### Calculated volume per atom, density and minimum optical phonon frequency of crystals of space group P6/mmm

This table holds 10 crystals of space group P6/mmm. Each row gives the volume per atom, density and minimum optical phonon frequency, calculated with MACE-MPA-0 in MACE.

<table>
<tr><th>crystal</th><th>volume per atom (Å³)</th><th>density (g/cm³)</th><th>min. optical phonon at Γ (cm⁻¹)</th></tr>
<tr><td>ZrPt6Si6</td><td>15.6</td><td>11.7</td><td>-135</td></tr>
<tr><td>BaZrIr6Si4</td><td>16.7</td><td>12.3</td><td>-78</td></tr>
<tr><td>CoRuSn2</td><td>18.5</td><td>8.9</td><td>-73</td></tr>
<tr><td>KAl4IO6</td><td>21.3</td><td>2.4</td><td>-61</td></tr>
<tr><td>FeCoSn2</td><td>17.4</td><td>8.4</td><td>64</td></tr>
<tr><td>HfCo3C2</td><td>9.5</td><td>11.1</td><td>81</td></tr>
<tr><td>MgB2</td><td>9.5</td><td>2.7</td><td>328</td></tr>
<tr><td>HfB2</td><td>10.0</td><td>11.1</td><td>364</td></tr>
<tr><td>CrB2</td><td>7.5</td><td>5.4</td><td>373</td></tr>
<tr><td>MnB2</td><td>7.1</td><td>5.9</td><td>384</td></tr>
</table>

The minimum optical phonon frequency and the volume per atom tend to move in opposite directions. A higher minimum optical phonon frequency usually goes with a smaller volume per atom. ZrPt6Si6 has a minimum optical phonon frequency of -135 cm⁻¹ and a volume per atom of 15.6 Å³. KAl4IO6 has a higher minimum optical phonon frequency, -61 cm⁻¹. Its volume per atom, 21.3 Å³, is nonetheless larger. This pair goes against the trend. KAl4IO6 has the largest volume per atom in the table, at 21.3 Å³. MnB2 has the smallest, at 7.1 Å³.

Read each negative number in this phonon table as an imaginary frequency. The structure with such a frequency is unstable in its present form.